Crystals that contain antimony and their calculated density and volume per atom

The following table gives density and volume per atom for 15 crystals that contain antimony. The values were obtained from rVV10 calculations performed with the unnamed plane-wave code.

```
crystal             density (g/cm³)  volume per atom (Å³)
Bi3SbTe6 (Pm)                 7.046                35.688
Bi4Sb2Te8S (C2/m)             6.861                34.405
PbSb4Te7 (P-3m1)              6.394                34.355
GeSb2Te4 (R3m)                5.986                32.757
SnSb2Te3S (Cm)                5.745                32.087
Sb2As4Te8S (C2/m)             5.845                30.230
GaGeSbTe4 (R3m)               6.104                30.099
SbAs5Te7Se2 (P3m1)            5.909                28.993
GaInSbP (Cm)                  4.898                28.588
Ga5SbTe7Se2 (P3m1)            6.040                27.887
AgSbCl4 (C2/m)                3.792                27.105
Sb2S3 (R-3m)                  4.488                25.138
InBSbN (Cm)                   5.782                18.766
In2B4Sb3N3 (P3m1)             5.702                16.506
MnSb2F12 (P-1)                4.181                13.940
```

- A larger volume per atom is, for the most part, accompanied by a higher density.
- The tendency does not hold for SnSb2Te3S and Ga5SbTe7Se2. Although SnSb2Te3S has a larger volume per atom (32.087 Å³, against 27.887 Å³ for Ga5SbTe7Se2), its density of 5.745 g/cm³ is lower than the 6.040 g/cm³ of Ga5SbTe7Se2.
- Mean atomic mass divided by volume per atom gives the density. When these are in u and Å³, respectively, the value in g/cm³ follows on multiplying by 1.6605.
- For the 9 crystals that contain tellurium, the volume per atom averages 31.833 Å³. The remaining crystals average 21.674 Å³.